Formation energy, band gap on the k-point mesh and maximum atomic spin moment for a set of crystals that contain cobalt

Listed below are 9 crystals that contain cobalt with their formation energy, band gap on the k-point mesh and maximum atomic spin moment. The values were calculated in VASP at the PBE+U level. Gaps under 0.1 eV are given as zero.

| crystal | formation energy (eV/atom) | gap on the k-point mesh (eV) | max. spin moment of an atom (μB) |
|---|---|---|---|
| CsFeCoF6 (C2/c) | -2.717 | 2.03 | 4.41 |
| VMn4CoO8 (P-1) | -2.035 | 1.45 | 4.57 |
| LaCo4Ni3O12 (Im-3) | -1.475 | 0.00 | 1.77 |
| YNb2CoO8 (P2/c) | -2.866 | 1.20 | 3.09 |
| CoRh2O4 (spinel) | -1.211 | 1.01 | 2.64 |
| CrTl2CoF7 (Imma) | -2.498 | 1.67 | 2.92 |
| EuCoRh8Si2 (I4_1/amd) | -0.345 | 0.00 | 6.64 |
| GdCo4C (P6/mmm) | -0.129 | 0.00 | 7.00 |
| Ca2InCoO5 (Cc) | -2.361 | 1.11 | 2.95 |

The highest formation energy in the table, -0.129 eV/atom, was found for GdCo4C. The lowest, -2.866 eV/atom, was found for YNb2CoO8. In most cases, a higher formation energy went with a smaller band gap on the k-point mesh. The tendency did not hold for CrTl2CoF7 and YNb2CoO8. CrTl2CoF7 had a formation energy of -2.498 eV/atom and a band gap on the k-point mesh of 1.67 eV, while YNb2CoO8 had -2.866 eV/atom and 1.20 eV, so the higher formation energy came with the larger band gap on the k-point mesh.